Mean nearest-neighbour distance, formation energy and minimum direct gap of crystals of space group P-3m1 that contain tellurium

Calculations with r2SCAN in VASP give the mean nearest-neighbour distance, formation energy and minimum direct gap for the 9 crystals of space group P-3m1 that contain tellurium in the table below. The mean atomic mass is not a result of the calculations. It follows directly from the formula of each crystal.

<table>
<tr><th>crystal</th><th>mean nearest-neighbour distance (Å)</th><th>formation energy (eV/atom)</th><th>minimum direct gap (eV)</th><th>mean atomic mass (u)</th></tr>
<tr><td>Sn2PbTe3</td><td>3.201</td><td>-0.34</td><td>0.4</td><td>138</td></tr>
<tr><td>SnPb2Te2S</td><td>3.093</td><td>-0.48</td><td>0.6</td><td>137</td></tr>
<tr><td>Ge2PbTe3</td><td>3.046</td><td>-0.15</td><td>0.6</td><td>123</td></tr>
<tr><td>Pb6Te5Se</td><td>3.227</td><td>-0.54</td><td>1.0</td><td>163</td></tr>
<tr><td>SrAg2Te2</td><td>2.973</td><td>-0.87</td><td>1.4</td><td>112</td></tr>
<tr><td>La2Te2S</td><td>3.108</td><td>-1.89</td><td>1.8</td><td>113</td></tr>
<tr><td>Ca2MgTe3</td><td>3.093</td><td>-1.59</td><td>2.9</td><td>81</td></tr>
<tr><td>Sr2CaTe3</td><td>3.284</td><td>-2.00</td><td>2.9</td><td>100</td></tr>
<tr><td>SrCa2Te3</td><td>3.229</td><td>-1.96</td><td>2.9</td><td>92</td></tr>
</table>

The formation energy and the minimum direct gap tend to move in opposite directions: crystals with a higher formation energy usually have a smaller minimum direct gap. Ge2PbTe3 and Sn2PbTe3 go against the tendency. Although the formation energy of Ge2PbTe3 is higher (-0.15 eV/atom versus -0.34 eV/atom), its minimum direct gap is larger than that of Sn2PbTe3 (0.6 eV versus 0.4 eV). The 3 crystals that contain calcium have a mean minimum direct gap of 2.9 eV, the others one of 1.0 eV.